We calculated the volume per atom and formation energy of 8 crystals of space group P-62m with PBEsol, using VASP, and the results are given below.

| crystal | volume per atom (Å³) | formation energy (eV/atom) |
|---|---|---|
| LiHf5 | 20.68 | 0.1748 |
| PdWGe | 14.90 | 0.0536 |
| Li6NiPb2 | 17.95 | -0.1005 |
| La2Zn6Sn3 | 21.23 | -0.3784 |
| PdPtGe | 15.06 | -0.5170 |
| Zr6FeS2 | 17.68 | -0.8381 |
| Cs5NaSe3 | 44.11 | -0.9581 |
| TaV5N6 | 8.72 | -1.2796 |

At the top of the range in formation energy stood LiHf5 with 0.1748 eV/atom, and at the bottom TaV5N6 with -1.2796 eV/atom. The formation energy and the volume per atom did not appear to be related in any clear way here.